Listed below are formation energy, volume per atom, density and minimum direct gap of 10 crystals that contain zinc. All values were calculated with r2SCAN using the unnamed code.

| crystal | formation energy (eV/atom) | volume per atom (Å³) | density (g/cm³) | minimum direct gap (eV) |
|---|---|---|---|---|
| MgZnS2 (I-42d) | -1.3204 | 21.10 | 3.0 | 3.393 |
| ZnBe3SeS3 (R3m) | -1.0461 | 16.41 | 3.4 | 3.307 |
| CaZnSi2O6 (C2/c) | -2.8736 | 11.10 | 3.9 | 5.069 |
| ZnSnS2 (P-4m2) | -0.4650 | 25.61 | 4.0 | 1.353 |
| Mg2Zn3TeSe4 (R3m) | -0.9677 | 25.39 | 4.5 | 1.126 |
| Zn6Se5S (R3) | -0.8641 | 22.20 | 5.1 | 2.018 |
| Zn6TeSe5 (P3m1) | -0.7777 | 23.70 | 5.3 | 0.997 |
| Ba2ZnAsN (P2_1/m) | -0.9406 | 26.15 | 5.4 | 0.973 |
| Zn3CdTe3Se (P3m1) | -0.5785 | 28.67 | 5.6 | 0.701 |
| MgZn3Cd2O6 (P31m) | -1.6590 | 13.17 | 5.7 | 1.135 |

The density is highest for MgZn3Cd2O6 and lowest for MgZnS2. Density and minimum direct gap tend to move in opposite directions in this table. An exception is MgZn3Cd2O6. Its density, 5.7 g/cm³, is higher than that of Zn6TeSe5, 5.3 g/cm³, but its minimum direct gap, 1.135 eV, is larger than the 0.997 eV of Zn6TeSe5. Split by whether they contain sulfur, the crystals give mean densities of 3.9 g/cm³ for the 4 that do and 5.1 g/cm³ for the others.